For 7 crystals of the CsCl type that contain nickel, the table gives the density of states near the Fermi level, density and mean nearest-neighbour distance as calculated with LAK in VASP 6.6.1. The mean atomic mass comes from the formula alone, not from the calculations.

```
crystal  DOS within 0.2 eV of the Fermi level (states/eV per atom)  density (g/cm³)  mean nearest-neighbour distance (Å)  mean atomic mass (u)
AlNi                                                           0.4              5.9                                 2.51                    43
BeNi                                                           0.4              6.3                                 2.26                    34
NiGe                                                           0.5              8.3                                 2.58                    66
NiSn                                                           0.5              8.8                                 2.79                    89
TiNi                                                           1.3              6.4                                 2.62                    53
FeNi                                                           1.4              7.8                                 2.51                    57
NiPt                                                           1.6             15.5                                 2.60                   127
```

The mean nearest-neighbour distance ranges from 2.26 Å for BeNi to 2.79 Å for NiSn. The mean atomic mass and the mean nearest-neighbour distance tend to rise together. An exception: NiGe, with a higher mean atomic mass than TiNi (66 u against 53 u), has a mean nearest-neighbour distance of 2.58 Å, which is smaller than the 2.62 Å of TiNi.